Calculations with LDA in FLEUR give the band gaps of the 10 crystals that contain selenium listed in the table below. The crystal structures had been relaxed beforehand with another method, r2SCAN+D3(BJ). One column stands apart: the mean atomic mass is fixed by the formula and is not a result of the calculations.

```
crystal	structure	mean atomic mass (u)	band gap (eV)
HgPbSe2	R3m	141.4	0.64
Bi2TeSe2	C2/m	140.7	0.22
W4Se5S3	P3m1	102.2	0.67
InSe	P6_3/mmc	96.9	0.22
InSe	P-6m2	96.9	0.17
SnSe2	CdI2 type	92.2	0.48
GeSnSe4	P2/m	84.5	0.00
ZrTiSe4	P2/m	75.8	0.00
WMoSeS3	P3m1	75.8	0.63
GaSe	P6_3/mmc	74.3	0.75
```

For the crystals at hand, the band gap does not follow the mean atomic mass in any recognisable way. In mean atomic mass, HgPbSe2 and Bi2TeSe2 are almost alike, at 141.4 u and 140.7 u. In band gap they are not: HgPbSe2 has 0.64 eV, Bi2TeSe2 has 0.22 eV.